### Minimum direct gap, effective hole mass and mean nearest-neighbour distance across crystals that contain antimony

This table holds minimum direct gap, effective hole mass and mean nearest-neighbour distance for 10 crystals that contain antimony, all calculated in VASP 6.6.1 at the r2SCAN+D3(BJ) level.

| crystal | structure | minimum direct gap (eV) | hole mass (mₑ) | mean nearest-neighbour distance (Å) |
|---|---|---|---|---|
| ScSbSe3 | R3m | 1.12 | 0.69 | 2.715 |
| Sb6Te7Se2 | C2/m | 0.34 | 0.11 | 2.918 |
| Sb4Se3S3 | Pm | 1.19 | 0.88 | 2.570 |
| LiSbSe2 | R-3m | 0.86 | 0.66 | 2.801 |
| SbI3 | R-3 | 2.29 | 2.18 | 3.002 |
| SbPO4 | P2_1/m | 5.00 | 0.92 | 1.610 |
| SbI3 | P6_3 | 2.14 | 4.31 | 2.802 |
| Sb2S2O | C2/m | 1.48 | 1.41 | 2.285 |
| Bi3SbTe3Se3 | Cm | 0.40 | 0.14 | 2.916 |
| Al3In2Sb5 | R3m | 1.09 | 0.15 | 2.691 |

Minimum direct gap and effective hole mass tend to rise together: where minimum direct gap is larger, effective hole mass is usually larger. SbPO4 and SbI3 (P6_3) go against this tendency. SbPO4 has the larger minimum direct gap (5.00 eV against 2.14 eV), yet its effective hole mass is smaller: 0.92 mₑ against 4.31 mₑ.